**Density, mean nearest-neighbour distance and minimum direct gap for a set of crystals of space group P-6m2**

Calculations with PBE+D4, performed in CP2K 2026.2, yield the density, mean nearest-neighbour distance and minimum direct gap of the 6 crystals of space group P-6m2 listed below. No calculation enters the mean atomic mass, which is given by the formula of each crystal.

```
crystal,density (g/cm³),mean atomic mass (u),mean nearest-neighbour distance (Å),minimum direct gap (eV)
AlBN2,2.291,16.45,1.6515,2.250
Ga2SeS,4.560,62.62,2.4038,1.037
GaSe,5.085,74.35,2.4570,0.759
GaTe,5.519,98.66,2.5580,0.446
GaBPN,3.583,31.38,1.8478,0.400
GaTlS2,5.775,84.56,2.4878,0.229
```

The largest minimum direct gap in the table belongs to AlBN2, with 2.250 eV, and the smallest to GaTlS2, with 0.229 eV. Crystals with a larger minimum direct gap tend to have a lower density. A counterexample is provided by GaSe and GaBPN. The minimum direct gap is 0.759 eV for GaSe and 0.400 eV for GaBPN, so that of GaSe is larger. The density is 5.085 g/cm³ for GaSe and 3.583 g/cm³ for GaBPN, so that of GaSe is higher.